On the density of states near the Fermi level and work function of films with (010) faces

Listed below are the density of states near the Fermi level and work function of 11 films with (010) faces, each of them calculated at the PBE+rVV10L level with VASP. The geometries were not relaxed anew here, but taken from an earlier relaxation with PBEsol.

```
crystal            crystal structure                    film  DOS within 0.2 eV of the Fermi level (states/eV per atom)  work function (eV)
Pd2SiGe(010)                  Pmc2_1                  18.5 Å                                                      0.388                4.36
PtSi(010)                       Pnma                   5.4 Å                                                      0.391                4.87
Fe3Ni5Pd2B10(010)                  –  7 Å, Pd at the surface                                                      0.421                4.91
NiPtSi2(010)                  Pmc2_1                  17.4 Å                                                      0.423                4.75
NiPtGe2(010)                  P2_1/m                   7.2 Å                                                      0.498                4.73
FeNiB2(010)                        –  7 Å, Fe at the surface                                                      0.550                4.78
TiPdSi2(010)                  Pmn2_1                  11.4 Å                                                      0.582                4.66
VWSi4(010)                      Cmmm                  11.7 Å                                                      0.590                4.40
TiPtSi2(010)                  Pmn2_1                   5.5 Å                                                      0.804                4.18
TiSi(010)                       Cmmm                   8.3 Å                                                      0.839                3.69
Ti3MoCN(010)                    Imm2                   8.4 Å                                                      0.843                3.73
```

Within this set, Fe3Ni5Pd2B10(010) has the largest work function, at 4.91 eV, whereas TiSi(010) has the smallest work function, at 3.69 eV. On the whole, crystals with a larger work function tend to have a lower density of states near the Fermi level, although the tendency is not without exceptions. The comparison between FeNiB2(010) and Pd2SiGe(010) does not fit this picture. The work function of FeNiB2(010) is 4.78 eV, larger than the 4.36 eV of Pd2SiGe(010), but the density of states near the Fermi level of FeNiB2(010) is higher, at 0.550 states/eV per atom compared with 0.388 states/eV per atom. Averaging the work function separately gives 4.06 eV for the 4 crystals that contain titanium and 4.69 eV for the rest of the table.